## Crystals that contain magnesium: band gaps

For 13 crystals that contain magnesium, the band gaps were computed at the revPBE level in ABINIT and are listed here. The crystal structures had been relaxed with PBE before these calculations. The mean atomic mass in the table was taken from the formula, not calculated.

| crystal | structure | band gap (eV) | mean atomic mass (u) |
|---|---|---|---|
| CaMg2Sb2 | P-3m1 | 0.9 | 66.44 |
| MgTe2 | Pa-3 | 1.1 | 93.17 |
| MgZn3O4 | Pmm2 | 1.4 | 35.56 |
| MgZn2O3 | Cm | 1.5 | 33.84 |
| MgZnO2 | P3m1 | 1.9 | 30.42 |
| MgZnSeS | R3m | 2.0 | 50.18 |
| MgZnO2 | Cmmm | 2.2 | 30.42 |
| Mg3Zn2O5 | R-3m | 2.4 | 28.37 |
| MgZnO2 | R-3m | 2.6 | 30.42 |
| Mg2GeSnO6 | R3 | 3.1 | 33.59 |
| MgTiO3 | R-3 | 3.6 | 24.03 |
| LiMgH3 | R3c | 4.2 | 6.85 |
| MgCO3 | R-3c | 5.1 | 16.86 |

Of the crystals in the table, MgCO3 had the largest band gap (5.1 eV) and CaMg2Sb2 the smallest band gap (0.9 eV). The mean atomic mass and the band gap mostly moved in opposite directions: where the mean atomic mass was higher, the band gap was usually smaller. An exception to this was found in MgZnSeS compared with MgZn2O3: 50.18 u against 33.84 u for the mean atomic mass, which is higher for MgZnSeS, but 2.0 eV against 1.5 eV for the band gap, which is larger for MgZnSeS.